A table of computed Young's modulus and Poisson's ratio for crystals that contain indium

Using SevenNet-l3i5 in SevenNet, we computed the Young's modulus and Poisson's ratio of 9 crystals that contain indium. The table summarizes these results.

| crystal | Young's modulus (GPa) | Poisson's ratio |
|---|---|---|
| YScInN3 (P3m1) | 228 | 0.29 |
| AlInO3 (R32) | 219 | 0.31 |
| InB2N3 (Cmc2_1) | 210 | 0.35 |
| In2O3 (R-3c) | 154 | 0.33 |
| GaIn3N4 (P3m1) | 146 | 0.32 |
| Ca2In2O5 (Pmm2) | 86 | 0.33 |
| Al2GaInSb4 (R3m) | 42 | 0.32 |
| InSb (wurtzite) | 31 | 0.36 |
| InCoAu2Bi (P3m1) | 24 | 0.39 |

- Crystals with a higher Young's modulus tend to have a lower Poisson's ratio. The trend is not strict.
- InB2N3 and Al2GaInSb4 run against this trend. InB2N3 has the higher Young's modulus (210 GPa against 42 GPa). Yet its Poisson's ratio is higher (0.35 against 0.32).
- Among these crystals, the Young's modulus is highest for YScInN3 (228 GPa). It is lowest for InCoAu2Bi (24 GPa).
- Averaged over the 3 crystals that contain nitrogen, the Young's modulus is 195 GPa. The other crystals give a mean of 93 GPa.